Films with (110) faces that contain phosphorus: minimum direct gap, electron affinity, mean nearest-neighbour distance and surface energy

This entry gives minimum direct gap, electron affinity, mean nearest-neighbour distance and surface energy for 11 films with (110) faces that contain phosphorus. The values come from PBEsol calculations in Quantum ESPRESSO.

```
crystal       crystal structure    film  minimum direct gap (eV)  electron affinity (eV)  mean nearest-neighbour distance (Å)  surface energy (J/m²)
BaLi4P2(110)           I4_1/amd   8.2 Å                    0.212                     3.2                               2.4388                    0.8
SrCaPCl(110)             P4/mmm  12.1 Å                    0.576                     2.8                               2.8474                    0.3
SrCaPBr(110)             P4/mmm   6.1 Å                    0.898                     2.7                               2.9242                    0.3
ZnSnP2(110)               I-42d   7.9 Å                    1.103                     4.5                               2.3748                    0.8
BP(110)             zinc blende   6.4 Å                    1.462                     5.2                               1.9076                    2.2
GaP(110)            zinc blende  17.3 Å                    1.598                     4.3                               2.3416                    0.9
Al2AsP(110)              Pmn2_1  13.6 Å                    1.635                     4.0                               2.3632                    0.8
AlP(110)            zinc blende   7.7 Å                    1.730                     4.5                               2.3333                    1.0
ScPO4(110)             I4_1/amd   7.0 Å                    4.217                     3.6                               1.6455                    0.9
Mg2P2O7(110)               C2/m  15.0 Å                    5.070                     2.3                               1.6262                    0.5
AlPO4(110)               C222_1  10.2 Å                    5.183                     3.0                               1.5784                    0.9
```

A larger minimum direct gap mostly goes with a smaller mean nearest-neighbour distance in this table. Compare SrCaPBr(110) with BaLi4P2(110). SrCaPBr(110) has the larger minimum direct gap (0.898 eV against 0.212 eV), but its mean nearest-neighbour distance is larger (2.9242 Å against 2.4388 Å).

A further case runs against the trend. Al2AsP(110) has a larger minimum direct gap than BP(110) (1.635 eV and 1.462 eV). Even so, the mean nearest-neighbour distance of Al2AsP(110) is larger than that of BP(110) (2.3632 Å and 1.9076 Å). The 3 crystals that contain oxygen have a mean minimum direct gap of 4.823 eV. The others have a mean minimum direct gap of 1.152 eV.